Calculated Fermi velocity, transverse speed of sound, Young's modulus and elastic constant C11 of crystals of two elements

For 10 crystals of two elements, the table shows Fermi velocity, transverse speed of sound, Young's modulus and elastic constant C11. These are results of WC calculations run in Quantum ESPRESSO.

```
crystal     structure  mean Fermi velocity (×10⁵ m/s)  transverse speed of sound (km/s)  Young's modulus (GPa)  C11 (GPa)
ZnIn2        fluorite                           13.40                              1.37                     37      71.09
IrSi2        fluorite                            8.20                              1.64                     69     208.88
CoSi2        fluorite                            7.54                              3.76                    192     259.11
Al2Co    antifluorite                            5.68                              3.52                    138     202.28
VC          rock salt                            4.78                              6.16                    551     696.48
ZrZn3      Cu3Au type                            4.33                              2.64                    135     148.53
TiZn3      Cu3Au type                            3.67                              2.66                    132     147.37
LaMg        CsCl type                            3.67                              2.17                     54      48.60
TiPt3      Cu3Au type                            2.66                              2.63                    316     381.32
TiPd3      Cu3Au type                            2.51                              3.10                    260     306.09
```

- The lowest transverse speed of sound is that of ZnIn2, 1.37 km/s. The highest is that of VC, 6.16 km/s.
- As a rule, though with exceptions, a crystal with a higher transverse speed of sound here also has a higher Young's modulus.
- Al2Co goes against this. Its transverse speed of sound is higher than that of TiPt3 (3.52 km/s against 2.63 km/s), yet its Young's modulus is lower (138 GPa against 316 GPa).